# Table of change in volume per atom, maximum atomic spin moment, gap between filled and empty levels and distance to the site's neighbours for point defects in crystals that contain oxygen

The table below lists the change in volume per atom, maximum atomic spin moment, gap between filled and empty levels and distance to the site's neighbours of 12 point defects in crystals that contain oxygen, all calculated with HISS in the unnamed plane-wave code.

```
crystal,crystal structure,defect,change in volume (%),max. spin moment of an atom (μB),gap between filled and empty levels (eV),mean distance to neighbours (Å)
Sr3V2O8,R-3m,"P-doped, cell of 52 atoms",4.1,0.435,2.25,2.2163
Ba2LaRuO6,P-1,"Se-doped, cell of 40 atoms",3.7,1.969,2.69,2.3886
YVO4,I4_1/a,"Hf-doped, cell of 24 atoms",3.1,0.394,0.31,1.9624
Ta2O5,Pmmn,2.5% As,2.0,0.467,2.21,2.3838
YAlO3,Pnma,"Zn-doped, cell of 40 atoms",1.6,0.201,1.33,1.9938
HfO2,P4_2/nmc,6.25% Co,0.8,3.343,3.37,1.7928
Ba2CuO2F,R-3m,"Mg-doped, cell of 42 atoms",0.8,0.045,0.71,1.8648
CaVO2,C2/m,"Ti-doped, cell of 32 atoms",0.4,2.434,2.82,2.2233
BaO,NiAs type,"Rb-doped, cell of 36 atoms",0.3,0.082,0.00,2.9028
LaNbO4,I4_1/a,"Hf-doped, cell of 48 atoms",0.2,0.165,0.00,1.9704
InGaZnO4,R3m,"Ag-doped, cell of 28 atoms",-0.3,0.907,2.49,2.1696
ZrO2,P2_1/c,6.25% Ru,-0.5,1.346,3.49,2.1341
```

Of all the crystals here, Mg-doped Ba2CuO2F has the smallest maximum atomic spin moment, 0.045 μB, and HfO2 with 6.25% Co the largest, 3.343 μB. There is a rough trend. A larger maximum atomic spin moment usually comes with a larger gap between filled and empty levels. This does not hold for Ti-doped CaVO2 and ZrO2 with 6.25% Ru, though: the maximum atomic spin moment of Ti-doped CaVO2 is larger (2.434 μB compared with 1.346 μB), yet its gap between filled and empty levels is smaller than that of ZrO2 with 6.25% Ru (2.82 eV compared with 3.49 eV). A further exception: Hf-doped LaNbO4 has a larger maximum atomic spin moment than Mg-doped Ba2CuO2F (0.165 μB and 0.045 μB), and still its gap between filled and empty levels of 0.00 eV is smaller than the 0.71 eV of Mg-doped Ba2CuO2F.